**The surface energy and band gap of selected films with (11-20) faces that contain sulfur, as calculated**

The data set covers 11 films with (11-20) faces that contain sulfur. For each of them the surface energy and band gap were calculated in FLEUR with PBEsol, and the results are listed in the table.

```
crystal         crystal structure    film  surface energy (J/m²)  band gap (eV)
S(11-20)                    Pm-3m   5.3 Å                  0.241           0.00
Sn2SeS(11-20)                R-3m   6.2 Å                  0.549           0.00
TiS(11-20)                WC type  11.3 Å                  2.006           0.00
Pb2SeS(11-20)                R-3m  10.6 Å                  0.520           0.00
Sn2TeS(11-20)                R-3m   8.5 Å                  0.281           0.64
GeS(11-20)                    R3m  11.3 Å                  0.306           0.79
Sn2PbS3(11-20)              P-3m1   8.2 Å                  0.270           0.87
BaAg2S2(11-20)              P-3m1   8.6 Å                  0.492           1.10
Pb2TeS(11-20)                R-3m   4.4 Å                  0.251           1.49
NaBiS2(11-20)                R-3m   8.1 Å                  0.453           1.80
BaCaS2(11-20)                R-3m   8.5 Å                  0.752           2.11
```

No clear trend connects the surface energy with the band gap here.